This table holds calculated volume per atom and density for 18 crystals that contain iridium. The calculations were done in UPET 0.3.1 at the PET-OMat-S level. Mind that the mean atomic mass is not calculated here. It is fixed by the chemical formula. Calculations of this kind do not show whether all of these crystals can be made, and some of them exist only on paper.

| crystal | structure | volume per atom (Å³) | mean atomic mass (u) | density (g/cm³) |
|---|---|---|---|---|
| NiIrSi4 | P4/mmm | 14.44 | 60.5 | 7.0 |
| Al4Ni4CuIr | Cm | 12.32 | 59.8 | 8.1 |
| Pd3Ir2 | Immm | 14.88 | 140.7 | 15.7 |
| YCoIr4 | Cmmm | 16.60 | 152.8 | 15.3 |
| PtIr | CsCl type | 15.38 | 193.7 | 20.9 |
| IrW | P4/mmm | 15.18 | 188.0 | 20.6 |
| Ir2P | antifluorite | 14.56 | 138.5 | 15.8 |
| Al4NiCuIr2 | Cmmm | 13.22 | 76.8 | 9.7 |
| Pd3Ir | P-3m1 | 15.04 | 127.9 | 14.1 |
| FeNiIr2 | P4/mmm | 12.95 | 124.7 | 16.0 |
| Al2Ir | antifluorite | 17.09 | 82.1 | 8.0 |
| Pt3IrGe4 | Pm | 16.60 | 133.5 | 13.4 |
| VIr | Cmmm | 13.84 | 121.6 | 14.6 |
| CoIrSi2 | Pmc2_1 | 12.96 | 76.8 | 9.8 |
| Ni3Pd2IrSi3 | Amm2 | 12.65 | 73.9 | 9.7 |
| Co2PdIrGe4 | Pm | 14.92 | 88.4 | 9.8 |
| Cu5Ir | C2/m | 12.40 | 85.0 | 11.4 |
| CoIr2Ru2 | R3m | 13.60 | 129.1 | 15.8 |

No crystal in the table exceeds the density of PtIr, which is 20.9 g/cm³, and none falls below that of NiIrSi4, which is 7.0 g/cm³. If one sorts the crystals by mean atomic mass, the density mostly increases along with it: a higher mean atomic mass tends to come with a higher density.

The tendency does not hold for YCoIr4 and FeNiIr2. With 152.8 u against 124.7 u, YCoIr4 has the higher mean atomic mass, but with 15.3 g/cm³ against 16.0 g/cm³, its density is lower. Although the atoms of YCoIr4 are heavier than those of FeNiIr2, YCoIr4 is the less dense crystal. This is explained by the space its atoms occupy: the volume per atom is 16.60 Å³ for YCoIr4 and 12.95 Å³ for FeNiIr2. Since density is mean atomic mass over volume per atom, the larger volume outweighs the heavier atoms. Averaged over the 3 crystals that contain aluminium, the density is 8.6 g/cm³. The remaining crystals give a mean of 14.0 g/cm³.